Table of crystals of space group Cm that contain arsenic with minimum optical phonon frequency and Debye temperature

Below are 12 crystals of space group Cm that contain arsenic. Their minimum optical phonon frequency and Debye temperature were calculated with MACE-MPA-0. The program was MACE. Unlike the other values, the mean atomic mass is fixed by the formula.

| crystal | min. optical phonon at Γ (cm⁻¹) | elastic Debye temperature (K) | mean atomic mass (u) |
|---|---|---|---|
| TaNbAs4 | 118 | 380.3 | 96 |
| Al2BSb2As | 75 | 289.0 | 64 |
| Ga6Sb5As | 46 | 239.0 | 92 |
| AlIn6As7 | 44 | 225.7 | 89 |
| Al5SbAs5P | 37 | 276.4 | 55 |
| AlB5As2P4 | 130 | 581.9 | 30 |
| Ga7InAs3P5 | 56 | 346.9 | 61 |
| Al3Ga4As7 | 63 | 321.3 | 63 |
| Al12BiSb4AsP6 | 64 | 324.1 | 53 |
| AlIn2As2P | 66 | 273.9 | 73 |
| Al4AsP3 | 97 | 477.9 | 34 |
| GaIn2As2P | 48 | 254.6 | 80 |

The Debye temperature and the minimum optical phonon frequency tend to rise together. There may be exceptions. Not every pair follows the trend. For Ga7InAs3P5, the Debye temperature is 346.9 K and the minimum optical phonon frequency is 56 cm⁻¹. For Al2BSb2As, they are 289.0 K and 75 cm⁻¹. So Ga7InAs3P5 has the higher Debye temperature but the lower minimum optical phonon frequency.

Al5SbAs5P and Ga6Sb5As also depart from the tendency: Al5SbAs5P has the higher Debye temperature (276.4 K against 239.0 K), yet its minimum optical phonon frequency is lower (37 cm⁻¹ against 46 cm⁻¹). AlB5As2P4 has the highest Debye temperature, with 581.9 K. AlIn6As7 has the lowest, with 225.7 K. Keep in mind that some of these crystals exist only on paper. The calculations do not show which of them can be made.